For each of 10 point defects in crystals that contain cadmium, the gap between filled and empty levels and maximum atomic spin moment were calculated using HSEsol as implemented in VASP 6.6.1, and the results are collected in the following table. Structural relaxation had been carried out with PBEsol before the present calculations.

```
crystal  crystal structure                               defect  gap between filled and empty levels (eV)  max. spin moment of an atom (μB)
ZnCdSeS               P3m1   Cd-on-S antisite, cell of 36 atoms                                     0.000                               0.2
CdZnS2                P3m1                             11.1% Sb                                     0.000                               0.0
ZnCdTe2               P3m1           Bi-doped, cell of 36 atoms                                     0.000                               0.0
MgCdTe2               P3m1           Sb-doped, cell of 36 atoms                                     0.000                               0.0
Cd2PI                 P3m1          P vacancy, cell of 35 atoms                                     0.000                               0.0
CdHgSeS               P3m1           Sb-doped, cell of 36 atoms                                     0.186                               0.2
CdCl2                    –  Cd vacancy, sheet, cell of 35 atoms                                     0.202                               0.2
CdSnO3                C2/m                              16.7% N                                     0.381                               0.6
CsCdF3    cubic perovskite                              16.7% O                                     1.277                               0.8
Zn3CdO4               Amm2                             16.7% Cu                                     1.639                               0.8
```

The maximum atomic spin moment and the gap between filled and empty levels are positively correlated in this set, in that a larger maximum atomic spin moment usually goes together with a larger gap between filled and empty levels.